# Tabulated density of states near the Fermi level, mean nearest-neighbour distance and density for crystals of two elements

The following table gives the calculated density of states near the Fermi level, mean nearest-neighbour distance and density of 9 crystals of two elements. The calculations were carried out with rev-vdW-DF2 in VASP 6.6.1. The column of mean atomic masses is derived from the formulae and does not depend on the calculations.

```
crystal,structure,mean atomic mass (u),DOS within 0.2 eV of the Fermi level (states/eV per atom),mean nearest-neighbour distance (Å),density (g/cm³)
CrBr2,CdI2 type,70.60,1.2,2.6447,4.66
NiSe,P4/nmm,68.83,1.1,2.3632,6.63
CuRu5,P-6m2,94.82,0.9,2.6129,11.79
MgGe2,rutile,56.52,0.5,2.4395,3.72
GaTe,rock salt,98.66,0.4,2.9421,6.43
WS2,R-3m,82.65,0.3,2.4309,7.74
Zn3Mo,Cu3Au type,73.02,0.3,2.7174,8.55
GeC,P3m1,42.32,0.2,1.8807,5.47
CdSe,Cmcm,95.69,0.1,2.7650,6.31
```

The mean nearest-neighbour distance tends to be larger where the mean atomic mass is higher. Comparison of CuRu5 with Zn3Mo shows a departure from this pattern. The mean atomic mass of CuRu5 is higher (94.82 u compared with 73.02 u), whereas its mean nearest-neighbour distance is smaller (2.6129 Å compared with 2.7174 Å).